Values of outward shift of the neighbours and density of states near the Fermi level in point defects in crystals that contain ruthenium

Calculations with PBEsol in VASP supplied the outward shift of the neighbours and density of states near the Fermi level of the 11 point defects in crystals that contain ruthenium shown in the table.

```
crystal     crystal structure                                                                                        defect  mean outward shift of neighbours (Å)  DOS within 0.4 eV of the Fermi level (states/eV per atom)
IrRu2WO8                 Cmmm                                           O vacancy (next to 1 Ir and 2 Ru), cell of 23 atoms                                 -0.31                                                      0.565
Ir2RuWO8                 Cmm2                                                     O vacancy (site 2 of 4), cell of 23 atoms                                 -0.14                                                      0.478
IrRuO4                   Cmmm  O vacancy (next to 2 Ir and 1 Ru), −1.5% biaxial strain in the (100) plane, cell of 23 atoms                                 -0.12                                                      0.526
Al2Ru                  P4/mmm                                                                  Al vacancy, cell of 23 atoms                                 -0.05                                                      0.444
CoRuSi2Sb2                R3m                                                                  Ru vacancy, cell of 23 atoms                                 -0.04                                                      0.449
TiTaRu2                P4/mmm                                                           Ru-on-Ta antisite, cell of 32 atoms                                 -0.02                                                      0.576
AlRu                     R-3m                         Ru vacancy, −1.5% biaxial strain in the (111) plane, cell of 31 atoms                                 -0.01                                                      0.704
ZrRuP                   P-62m                                                            P-on-Ru antisite, cell of 27 atoms                                  0.00                                                      0.488
RuTe2                    Pa-3                                                                  Ru vacancy, cell of 23 atoms                                  0.01                                                      0.399
Al2RhRu                P4/mmm                                                           Rh-on-Ru antisite, cell of 32 atoms                                  0.01                                                      0.362
AlCoNiRu                F-43m                                                           Al-on-Ni antisite, cell of 32 atoms                                  0.02                                                      1.128
```

The Al-on-Ni antisite in AlCoNiRu shows the highest density of states near the Fermi level in the table (1.128 states/eV per atom), while the Rh-on-Ru antisite in Al2RhRu shows the lowest density of states near the Fermi level (0.362 states/eV per atom). The table shows no clear relation between the density of states near the Fermi level and the outward shift of the neighbours. The density of states near the Fermi level hardly distinguishes the O vacancy in IrRu2WO8 from the Ru-on-Ta antisite in TiTaRu2, at 0.565 states/eV per atom and 0.576 states/eV per atom, whereas the outward shift of the neighbours differs clearly: -0.31 Å against -0.02 Å.